### Calculated density and volume per atom of crystals of space group P2_13

Using SIESTA 5.4.2 with vdW-DF-cx, density and volume per atom were computed for 6 crystals of space group P2_13, and these values make up the table below. Mean atomic masses need no calculation of this kind, since they follow from the formula.

| crystal | density (g/cm³) | mean atomic mass (u) | volume per atom (Å³) |
|---|---|---|---|
| CoSi | 6.696 | 44 | 10.790 |
| RuSi | 8.144 | 65 | 13.167 |
| CoGe | 8.956 | 66 | 12.196 |
| MoGe | 9.061 | 84 | 15.448 |
| PtSi | 12.312 | 112 | 15.049 |
| TaGe | 12.597 | 127 | 16.713 |

At the top of the range stands TaGe, with a volume per atom of 16.713 Å³. At the bottom stands CoSi, with 10.790 Å³. If the rows are compared pairwise, the one with the larger volume per atom usually also has the higher density. Against the tendency, RuSi combines a larger volume per atom than CoGe (13.167 Å³ against 12.196 Å³) with a density that is lower (8.144 g/cm³ against 8.956 g/cm³). To obtain the density, divide the mean atomic mass by the volume per atom. Taking u and Å³ as units, the quotient times 1.6605 is the density in g/cm³.